# Maximum lasting d-shell moment, Sommerfeld coefficient and quasiparticle mass enhancement of crystals of four elements

For this report, 10 crystals of four elements were studied. Their maximum lasting d-shell moment, Sommerfeld coefficient and quasiparticle mass enhancement, as calculated with PBEsol+DMFT in w2dynamics, are shown in the table. The crystal structures used here had been relaxed beforehand with a different method, r2SCAN. The DMFT results are for the paramagnetic state at 600 K. Unlike the other columns, the mean atomic mass was not calculated in the runs but simply worked out from the formula.

```
crystal             mean atomic mass (u)  max. lasting moment of a d shell (μB)  Sommerfeld coefficient γ (mJ/(K²·mol of atoms))  mass enhancement
Ta2VWN4 (P3m1)                     81.59                                   0.10                                             0.66              1.06
Al2Ni2CuAg5 (Pm)                   77.42                                   0.42                                             2.60              2.03
ZrV2CN2 (Imm2)                     38.86                                   0.46                                             2.08              1.50
Zr2Ti2CN3 (R3m)                    41.53                                   0.11                                             0.91              1.11
Ti2TaSi4Ge2 (C222)                 59.36                                   0.05                                             0.78              1.07
HfTlIrRu (F-43m)                  169.04                                   0.07                                             0.31              1.11
TiTaIrMo (F-43m)                  129.25                                   0.02                                             0.63              1.06
Nb2CrMoN2 (P4mm)                   60.30                                   0.12                                             0.79              1.15
ScInPdPt (F-43m)                  115.32                                   0.00                                             1.09              1.01
TaNbCN (R3m)                       74.97                                   0.05                                             0.69              1.05
```

There is a general tendency for the quasiparticle mass enhancement and the maximum lasting d-shell moment to rise together, so a larger quasiparticle mass enhancement usually comes with a larger maximum lasting d-shell moment. Ti2TaSi4Ge2 departs from this tendency: its quasiparticle mass enhancement is larger than that of Ta2VWN4 (1.07 against 1.06), yet its maximum lasting d-shell moment is smaller (0.05 μB against 0.10 μB).